Distance to the site's neighbours, change in volume per atom, density of states near the Fermi level and substitution energy of cadmium-doped crystals

Listed below are 12 cadmium-doped crystals with their distance to the site's neighbours, change in volume per atom, density of states near the Fermi level and substitution energy, each worked out in the unnamed plane-wave code with HSE06.

| crystal | crystal structure | defect | mean distance to neighbours (Å) | change in volume (%) | DOS within 0.4 eV of the Fermi level (states/eV per atom) | substitution energy (eV) |
|---|---|---|---|---|---|---|
| MnB2 | P6/mmm | Cd-doped, cell of 24 atoms | 2.4689 | 7.477 | 0.16 | 3.9 |
| WN | WC type | Cd-doped, cell of 36 atoms | 2.3337 | 2.113 | 0.29 | 0.2 |
| AlCo | CsCl type | Cd-doped, cell of 32 atoms | 2.5277 | 2.047 | 0.16 | 2.8 |
| AlPd | P2_13 | Cd-doped, cell of 32 atoms | 2.7231 | 1.528 | 0.26 | 1.7 |
| MnAl12 | Im-3 | Cd-doped, cell of 26 atoms | 2.8388 | 1.497 | 0.25 | 0.8 |
| In2Ag | I4/mcm | Cd-doped, cell of 24 atoms | 3.0154 | 1.436 | 0.35 | 0.3 |
| PtSi | Pnma | Cd-doped, cell of 32 atoms | 2.7488 | 1.429 | 0.19 | 0.3 |
| Nb2GaC | P6_3/mmc | Cd-doped, cell of 32 atoms | 3.0179 | 1.223 | 0.32 | 1.1 |
| CuAu | P4/mmm | Cd-doped, cell of 32 atoms | 2.7911 | 0.601 | 0.24 | 0.1 |
| TiAu | P4/nmm | Cd-doped, cell of 32 atoms | 3.0000 | 0.461 | 0.36 | 0.7 |
| In3Pd2 | P-3m1 | Cd-doped, cell of 30 atoms | 2.7959 | 0.060 | 0.24 | 0.3 |
| InPd3 | I4/mmm | Cd-doped, cell of 32 atoms | 2.8432 | -0.027 | 0.30 | 0.9 |

As a rule of thumb, the density of states near the Fermi level tends to be higher where the distance to the site's neighbours is larger. There are exceptions. Cd-doped PtSi goes against this: its distance to the site's neighbours is larger than that of Cd-doped WN (2.7488 Å against 2.3337 Å), yet its density of states near the Fermi level is lower (0.19 states/eV per atom against 0.29 states/eV per atom). Cd-doped In3Pd2 is a further exception. Its distance to the site's neighbours is larger than that of Cd-doped AlPd (2.7959 Å against 2.7231 Å), yet its density of states near the Fermi level is lower than that of Cd-doped AlPd (0.24 states/eV per atom against 0.26 states/eV per atom).